The values of densities of states near the Fermi level shown here for 19 crystals that contain barium were obtained from calculations with r2SCAN, run in VASP. All crystals were first relaxed with PBEsol, and the calculations were then performed on the relaxed structures. The mean atomic mass depends only on the formula of a crystal and is therefore not part of the calculated results.

| crystal | structure | mean atomic mass (u) | DOS within 0.2 eV of the Fermi level (states/eV per atom) |
|---|---|---|---|
| BaAu2AsP | I4mm | 127 | 0.169 |
| BaLaCd4 | F-43m | 121 | 0.619 |
| BaIn4 | I4/mmm | 119 | 0.225 |
| BaPtSi3 | I4mm | 83 | 0.317 |
| BaSi | Cmcm | 83 | 0.244 |
| BaNi2As2 | I4/mmm | 81 | 0.709 |
| BaCu2AsP | I4mm | 74 | 0.453 |
| Ba2BiSbO6 | P4/mmm | 70 | 0.136 |
| BaSrIrO4 | I4mm | 69 | 0.514 |
| BaSrTa2O6 | Amm2 | 68 | 0.234 |
| Ba2NbBiO6 | P4/mmm | 67 | 0.126 |
| BaCoS2 | P4/nmm | 65 | 0.480 |
| BaZn2Si2 | I4/mmm | 65 | 0.159 |
| Ba2HfNbO6 | P4/mmm | 64 | 0.244 |
| BaRuO3 | cubic perovskite | 57 | 0.244 |
| BaSrRuO4 | I4mm | 56 | 0.521 |
| BaY2MnO5 | Immm | 50 | 0.162 |
| BaSrCr2O6 | Fm-3m | 42 | 0.769 |
| BaNa4CS | P-6m2 | 39 | 0.271 |

No clear connection between mean atomic mass and density of states near the Fermi level can be seen among these crystals. Averaged over the 4 crystals that contain strontium, the density of states near the Fermi level is 0.510 states/eV per atom, while the remaining crystals average 0.304 states/eV per atom.